## Computed values of volume per atom and density for crystals that contain palladium

The following table gives the calculated volume per atom and density of 13 crystals that contain palladium. The calculations were carried out with PBE in the unnamed code. The mean atomic mass is included for comparison. It is obtained from the formula rather than from the calculations. Not all of the crystals considered here are necessarily accessible in practice. Calculations of this kind do not decide that question, and some of the crystals exist only on paper.

| crystal | structure | mean atomic mass (u) | volume per atom (Å³) | density (g/cm³) |
|---|---|---|---|---|
| Hf2Pd | antifluorite | 154.47 | 22.4 | 11.4 |
| SrPd2Ge2 | I4/mmm | 89.14 | 20.5 | 7.2 |
| InAgAuPd | R-3m | 131.52 | 18.0 | 12.1 |
| Hf3CoPd2Ge3 | Amm2 | 113.90 | 16.5 | 11.4 |
| PdPtSiGe | Pmc2_1 | 100.55 | 16.0 | 10.4 |
| PdPtSi | P3m1 | 109.86 | 15.6 | 11.7 |
| Pd8Si7Ge | Pm | 70.04 | 15.2 | 7.6 |
| CoPd2RuSi8 | R-3m | 49.79 | 15.1 | 5.5 |
| NiPdPt2Si4 | Pm | 83.45 | 14.5 | 9.5 |
| Ni3PdSi2Ge2 | Pm | 60.49 | 13.7 | 7.3 |
| NiPdSi2 | Pmn2_1 | 55.32 | 13.7 | 6.7 |
| Cu3Pd | Cu3Au type | 74.26 | 12.9 | 9.6 |
| Co5AgPd | P2_1/m | 72.71 | 12.7 | 9.5 |

Crystals with a larger volume per atom tend to have a higher mean atomic mass as well. An exception is provided by CoPd2RuSi8 and Cu3Pd. The volume per atom is larger for CoPd2RuSi8, at 15.1 Å³ compared with 12.9 Å³, yet the mean atomic mass of CoPd2RuSi8 is lower, at 49.79 u compared with 74.26 u. The values of the volume per atom extend from 12.7 Å³, obtained for Co5AgPd, up to 22.4 Å³, obtained for Hf2Pd.